Table of shear modulus and formation energy for crystals that contain zinc

For 8 crystals that contain zinc, the shear modulus and formation energy were calculated with PBE, using the unnamed code, and are given in the following table.

| crystal | structure | shear modulus (GPa) | formation energy (eV/atom) |
|---|---|---|---|
| ZnHg2Te3 | C2 | 10.6 | -0.182 |
| ZnHgTeS | P-4m2 | 14.3 | -0.340 |
| ZnCd5SeS5 | P3m1 | 17.9 | -0.653 |
| MgZnCd2O4 | Amm2 | 24.8 | -1.480 |
| MgZn3Cd2O6 | C2 | 31.7 | -1.453 |
| ZnIn2GeO6 | P-6m2 | 40.1 | -1.397 |
| ZnBe3Se4 | P-43m | 43.9 | -0.748 |
| Zn4AlInO7 | P6_3/mmc | 51.5 | -1.736 |

Crystals with a higher formation energy tend to have a lower shear modulus. The tendency does not hold for ZnBe3Se4 and MgZnCd2O4. With a formation energy of -0.748 eV/atom, ZnBe3Se4 exceeds MgZnCd2O4 (-1.480 eV/atom), but the shear modulus of ZnBe3Se4, 43.9 GPa, is higher than that of MgZnCd2O4, 24.8 GPa. The mean shear modulus is 37.0 GPa over the 4 crystals that contain oxygen and 21.7 GPa over the remaining ones.